**The change in volume per atom, distance to the site's neighbours and density of states near the Fermi level of point defects in crystals that contain nitrogen**

This table covers 14 point defects in crystals that contain nitrogen. Their change in volume per atom, distance to the site's neighbours and density of states near the Fermi level were obtained from calculations with PBEsol in VASP.

```
crystal   crystal structure                      defect  change in volume (%)  mean distance to neighbours (Å)  DOS within 0.4 eV of the Fermi level (states/eV per atom)
WMoN2                  P3m1                    11.1% Sb                 1.835                            2.439                                                        0.6
HfTi3CN                Amm2   W-doped, cell of 24 atoms                -1.856                            2.121                                                        0.5
TiVCN                   R3m                      25% Sn                 4.437                            2.171                                                        0.5
W2MoN3                P-6m2  Ta-doped, cell of 24 atoms                 0.590                            2.176                                                        0.4
ZrTi4N5                Immm                       10% O                 0.366                            2.244                                                        0.4
Ta4Nb2N3               C2/m                    8.33% Sb                 1.638                            2.449                                                        0.4
MoN                  P6_3mc                     4.17% W                 0.001                            2.150                                                        0.4
Cu2NF                 P-4m2                     12.5% O                -1.578                            1.971                                                        0.4
Zr2HfN3               P-3m1                     16.7% O                -0.061                            2.315                                                        0.3
Zr6CN5                P-3m1                        5% S                 1.835                            2.457                                                        0.3
Ta2NbN3               P-62m   W-doped, cell of 36 atoms                -0.325                            2.133                                                        0.2
Ga2AsN                  R3m                    14.3% Te                 2.921                            2.573                                                        0.2
Hf4C3N                Pm-3m                       25% Y                 5.671                            2.331                                                        0.1
AlBSbN                  R3m  Ge-doped, cell of 28 atoms                 2.619                            2.406                                                        0.1
```

Of all entries, the largest change in volume per atom belongs to Hf4C3N with 25% Y (5.671 %) and the smallest change in volume per atom to W-doped HfTi3CN (-1.856 %). Where the distance to the site's neighbours is larger, the change in volume per atom is usually larger too. Ta4Nb2N3 with 8.33% Sb has a larger distance to the site's neighbours than TiVCN with 25% Sn (2.449 Å against 2.171 Å), yet its change in volume per atom is smaller, at 1.638 % against 4.437 %.